Nickel-doped crystals and their distance to the site's neighbours and substitution energy

The table lists the distance to the site's neighbours and substitution energy of 7 nickel-doped crystals. All values were calculated with MACE-MPA-0 in MACE 0.3.16.

<table>
<tr><th>crystal</th><th>crystal structure</th><th>defect</th><th>mean distance to neighbours (Å)</th><th>substitution energy (eV)</th></tr>
<tr><td>AlGa3P4</td><td>P-43m</td><td>Ni-doped, cell of 32 atoms</td><td>2.224</td><td>0.68</td></tr>
<tr><td>MnCoSb</td><td>half-Heusler</td><td>Ni-doped, cell of 24 atoms</td><td>2.562</td><td>-0.37</td></tr>
<tr><td>GaCuSe2</td><td>I-42d</td><td>Ni-doped, cell of 32 atoms</td><td>2.376</td><td>0.52</td></tr>
<tr><td>Fe2As</td><td>P4/nmm</td><td>Ni-doped, cell of 24 atoms</td><td>2.561</td><td>-0.14</td></tr>
<tr><td>AlCo</td><td>CsCl type</td><td>Ni-doped, cell of 32 atoms</td><td>2.485</td><td>-0.02</td></tr>
<tr><td>CoPtSi4</td><td>R-3m</td><td>Ni-doped, cell of 24 atoms</td><td>2.381</td><td>0.51</td></tr>
<tr><td>C</td><td>diamond</td><td>Ni-doped, cell of 54 atoms</td><td>1.775</td><td>5.70</td></tr>
</table>

Rank the crystals by substitution energy. The ranking by distance to the site's neighbours runs exactly the other way.